### A table of change in volume per atom and distance to the site's neighbours for aluminium-doped crystals

The table gives calculated change in volume per atom and distance to the site's neighbours for 8 aluminium-doped crystals. The calculations were done in CP2K 2026.2 at the LDA level.

```
crystal     crystal structure                                                                defect  change in volume (%)  mean distance to neighbours (Å)
CdO               zinc blende                                            Al-doped, cell of 32 atoms                  -3.0                             1.78
Ge7Sn                    P3m1                                            Al-doped, cell of 32 atoms                  -1.7                             2.42
SnPb2TeSe2               C2/m                                            Al-doped, cell of 30 atoms                  -1.4                             2.72
GeBi2Te4                 R-3m                                            Al-doped, cell of 28 atoms                  -0.6                             2.89
Si2GeC                    R3m                                            Al-doped, cell of 28 atoms                   0.0                             2.32
Si                        R-3                                            Al-doped, cell of 32 atoms                   0.3                             2.45
Si3Ge4Sn                 Pmm2                                            Al-doped, cell of 32 atoms                   0.6                             2.42
NiSi2                  I4/mmm  Al-doped, −0.75% biaxial strain in the (001) plane, cell of 24 atoms                   3.3                             2.44
```

The change in volume per atom and the distance to the site's neighbours do not seem to be connected in any clear way here. The distance to the site's neighbours ranges from 1.78 Å for Al-doped CdO up to 2.89 Å for Al-doped GeBi2Te4.